This table covers 15 films that contain strontium. Their electron affinity and band gap were calculated in GPAW at the HSE06@PBE level. The structures had been relaxed beforehand with r2SCAN.

| crystal | crystal structure | film | electron affinity (eV) | band gap (eV) |
|---|---|---|---|---|
| SrF2(110) | fluorite | 16.3 Å | 0.8 | 7.45 |
| BaSrF4(100) | P4/nmm | 8.4 Å | 0.8 | 7.43 |
| SrWO4(001) | I4_1/a | 11.8 Å | 2.2 | 6.19 |
| SrCl2(110) | fluorite | 17.1 Å | 1.3 | 5.85 |
| SrZrO3(001) | Pnma | 8.6 Å | 1.7 | 5.24 |
| SrHBr(100) | P4/nmm | 6.3 Å | 1.3 | 4.74 |
| SrH2(001) | Pnma | 7.2 Å | 1.1 | 4.05 |
| SrS(110) | rock salt | 4.2 Å | 1.8 | 3.55 |
| Sr2SeS(110) | P4/mmm | 9.3 Å | 1.7 | 3.48 |
| SrSnS2(010) | P2_1/c | 5.8 Å | 1.8 | 2.39 |
| SrMgSe2(110) | P4/mmm | 5.9 Å | 3.0 | 2.34 |
| Sr3P4(010) | Fdd2 | 8.6 Å | 1.8 | 1.69 |
| Sr3As4(010) | Fdd2 | 8.9 Å | 2.4 | 1.24 |
| SrGaSiH(11-20) | P3m1 | 4.2 Å | 3.0 | 1.10 |
| SrSnTe2(001) | – | 13 Å, Sn at the surface | 3.9 | 1.08 |

- In this set, the band gap is largest for SrF2(110) (7.45 eV) and smallest for SrSnTe2(001) (1.08 eV).
- Broadly, a larger band gap goes with a smaller electron affinity in this set.
- Despite a band gap of 6.19 eV, larger than the 3.48 eV of Sr2SeS(110), SrWO4(001) has an electron affinity of 2.2 eV, which is larger than the 1.7 eV of Sr2SeS(110).